## Table of substitution energy, distance to the site's neighbours and change in volume per atom for point defects in crystals that contain silicon

The table lists the calculated substitution energy, distance to the site's neighbours and change in volume per atom of 10 point defects in crystals that contain silicon. All values were obtained with PBE in GPAW.

| crystal | crystal structure | defect | substitution energy (eV) | mean distance to neighbours (Å) | change in volume (%) |
|---|---|---|---|---|---|
| Si11Ge | C2 | B-doped, cell of 36 atoms | 0.8 | 2.08 | -2.616 |
| Si3Ge2 | C2/m | P-doped, cell of 30 atoms | 0.4 | 2.39 | -0.690 |
| Si5Ge7 | P3m1 | Al-doped, cell of 36 atoms | 0.2 | 2.48 | 0.587 |
| PdPtSi | half-Heusler | Ag-doped, cell of 24 atoms | 1.6 | 2.55 | 0.994 |
| SiGe | R-3m | Sn-doped, cell of 32 atoms | 0.5 | 2.58 | 1.475 |
| GeSiC2 | P-4m2 | Sb-doped, cell of 32 atoms | 2.8 | 2.10 | 1.650 |
| Ba2AgSi3 | Fddd | In-doped, cell of 24 atoms | 0.6 | 2.64 | 2.468 |
| TiSiC2 | P3m1 | Sb-doped, cell of 32 atoms | 2.4 | 2.11 | 2.547 |
| AlW2Si3 | P4mm | Sn-doped, cell of 24 atoms | 1.7 | 2.77 | 2.647 |
| TaSiC2 | P3m1 | Bi-doped, cell of 36 atoms | 3.6 | 2.30 | 3.158 |

Across the table, the change in volume per atom mostly increases with the substitution energy. Compared with Al-doped Si5Ge7, B-doped Si11Ge has a higher substitution energy (0.8 eV against 0.2 eV) but a change in volume per atom that is smaller (-2.616 % against 0.587 %). This pair runs against the tendency. Splitting the table gives 3 crystals that contain carbon, with a mean substitution energy of 2.9 eV. The other crystals average 0.8 eV. All defects carry no charge. Their energies refer to exchange of atoms with the pure elements.